Band gaps of crystals of two elements

We calculated the band gaps of 13 crystals of two elements with RPBE, running the calculations in GPAW. The table gathers the results. Before these calculations, the crystal structures had been relaxed with a different method, r2SCAN. The mean atomic mass in the table is not a result of the calculations. It follows directly from the chemical formula.

| crystal | structure | band gap (eV) | mean atomic mass (u) |
|---|---|---|---|
| Ta2O5 | Cmmm | 2.3 | 63 |
| SrBr2 | rutile | 4.8 | 82 |
| CuIr | P4/mmm | 0.0 | 128 |
| Sn3N4 | I-43d | 0.3 | 59 |
| SnBr2 | rutile | 1.6 | 93 |
| Si11C | Pmm2 | 0.0 | 27 |
| CuIr3 | Cu3Au type | 0.0 | 160 |
| InS | Pnma | 0.0 | 73 |
| RhGe | Pnma | 0.0 | 88 |
| CaBr2 | rutile | 4.6 | 67 |
| InS | Pnnm | 1.5 | 73 |
| ZrC | P6_3mc | 0.0 | 52 |
| Sn3N4 | P6_3/m | 0.2 | 59 |

It is worth checking whether band gap and mean atomic mass are related. In this table they show no clear connection. Averaged over the 3 crystals that contain bromine, the band gap is 3.7 eV, compared with 0.4 eV for the remaining crystals.